# Minimum direct gap, volume per atom and density of crystals that contain strontium

For 6 crystals that contain strontium, the table gives minimum direct gap, volume per atom and density as calculated with HSE06 in the unnamed code.

| crystal | minimum direct gap (eV) | volume per atom (Å³) | density (g/cm³) |
|---|---|---|---|
| Sr2MgCd3Bi2Sb2 (Cm) | 0.6 | 31.541 | 6.309 |
| SrSc2TiO6 (P4/mmm) | 1.2 | 12.390 | 4.307 |
| SrTiO3 (I4/mcm) | 3.4 | 11.809 | 5.160 |
| SrPbO3 (I4/mcm) | 0.9 | 14.587 | 7.805 |
| SrCaF4 (P4/mmm) | 9.0 | 14.976 | 3.764 |
| BaSrTi2O6 (Pmm2) | 3.9 | 12.377 | 5.590 |

A tendency is clear: where the minimum direct gap is larger, the density is mostly lower. BaSrTi2O6 runs against this: its minimum direct gap is larger than that of SrSc2TiO6 (3.9 eV against 1.2 eV), yet its density, 5.590 g/cm³, is higher than the 4.307 g/cm³ of SrSc2TiO6. At the top of the range, SrPbO3 reaches a density of 7.805 g/cm³. At the bottom stands SrCaF4 with 3.764 g/cm³.